# Calculated degree of spin polarisation near the Fermi level, density of states near the Fermi level and maximum atomic spin moment of crystals that contain nickel

This table brings together the degree of spin polarisation near the Fermi level, density of states near the Fermi level and maximum atomic spin moment of 11 crystals that contain nickel. The numbers come from calculations with optB88-vdW in SIESTA 5.4.2. One column, the mean atomic mass, is simply worked out from the formula rather than calculated.

<table>
<tr><th>crystal</th><th>structure</th><th>mean atomic mass (u)</th><th>degree of spin polarisation (%)</th><th>DOS within 0.2 eV of the Fermi level (states/eV per atom)</th><th>max. spin moment of an atom (μB)</th></tr>
<tr><td>CoNiPd2</td><td>Cm</td><td>82.62</td><td>77.45</td><td>1.2</td><td>1.92</td></tr>
<tr><td>Co2NiCu</td><td>P4/mmm</td><td>60.03</td><td>76.13</td><td>1.4</td><td>1.67</td></tr>
<tr><td>CoNi</td><td>R-3m</td><td>58.81</td><td>72.42</td><td>1.1</td><td>1.58</td></tr>
<tr><td>CoNiCu2</td><td>Cm</td><td>61.18</td><td>62.97</td><td>0.9</td><td>1.59</td></tr>
<tr><td>MnNi</td><td>CsCl type</td><td>56.82</td><td>62.06</td><td>0.8</td><td>3.45</td></tr>
<tr><td>FeCo2Ni</td><td>P4/mmm</td><td>58.10</td><td>61.21</td><td>0.9</td><td>2.68</td></tr>
<tr><td>FeNi3</td><td>Cu3Au type</td><td>57.98</td><td>59.94</td><td>0.8</td><td>2.92</td></tr>
<tr><td>FeCoNiPt</td><td>Pmmm</td><td>92.14</td><td>49.79</td><td>0.7</td><td>2.93</td></tr>
<tr><td>Zr2FeNi3</td><td>R-3m</td><td>69.06</td><td>32.99</td><td>1.2</td><td>1.28</td></tr>
<tr><td>CoNiRu2</td><td>Cm</td><td>79.94</td><td>18.58</td><td>1.4</td><td>1.00</td></tr>
<tr><td>MnNi3</td><td>Cu3Au type</td><td>57.75</td><td>6.73</td><td>1.1</td><td>3.17</td></tr>
</table>

The maximum atomic spin moment and the density of states near the Fermi level pull in opposite directions. A larger maximum atomic spin moment usually means a lower density of states near the Fermi level. Compare CoNiPd2 with CoNi: the maximum atomic spin moment is larger for CoNiPd2 (1.92 μB against 1.58 μB), while the density of states near the Fermi level is higher (1.2 states/eV per atom against 1.1 states/eV per atom). We also see an exception in Co2NiCu compared with Zr2FeNi3. At 1.67 μB, Co2NiCu has a larger maximum atomic spin moment than Zr2FeNi3 (1.28 μB), but a higher density of states near the Fermi level (1.4 states/eV per atom against 1.2 states/eV per atom). Among these crystals, MnNi has the largest maximum atomic spin moment, at 3.45 μB, while CoNiRu2 has the smallest maximum atomic spin moment, at 1.00 μB. The mean maximum atomic spin moment is 1.91 μB among the 7 crystals that contain cobalt and 2.71 μB among the rest.